# Minimum direct gap and effective electron mass in crystals that contain oxygen

Below are minimum direct gap and effective electron mass for 10 crystals that contain oxygen. The values come from PBE calculations run in GPAW. The crystal structures were relaxed beforehand with PBEsol. No calculation went into the mean atomic mass. It is taken from the formula.

| crystal | mean atomic mass (u) | minimum direct gap (eV) | electron mass (mₑ) |
|---|---|---|---|
| Si2GeO6 (C222) | 25 | 4.8 | 0.5 |
| Ca2ZrTiO6 (P4mm) | 32 | 3.1 | 0.8 |
| Mg3CdSiSnO8 (R3m) | 33 | 2.0 | 0.3 |
| Ti2SnO6 (C222) | 34 | 3.5 | 1.6 |
| GeO2 (P3_121) | 35 | 3.5 | 0.4 |
| AlInO3 (I4/mcm) | 38 | 0.9 | 0.2 |
| Sn3CO8 (C2) | 41 | 1.7 | 0.4 |
| ScInO3 (R32) | 42 | 3.2 | 0.4 |
| ZrAl2PbO6 (R32) | 45 | 2.7 | 1.3 |
| SnO2 (I4_1/amd) | 50 | 1.7 | 0.2 |

As a rule, where the minimum direct gap is larger, the effective electron mass is larger too. The tendency does not always hold. For GeO2, the minimum direct gap is larger than for ZrAl2PbO6 (3.5 eV against 2.7 eV), and still its effective electron mass is smaller (0.4 mₑ against 1.3 mₑ).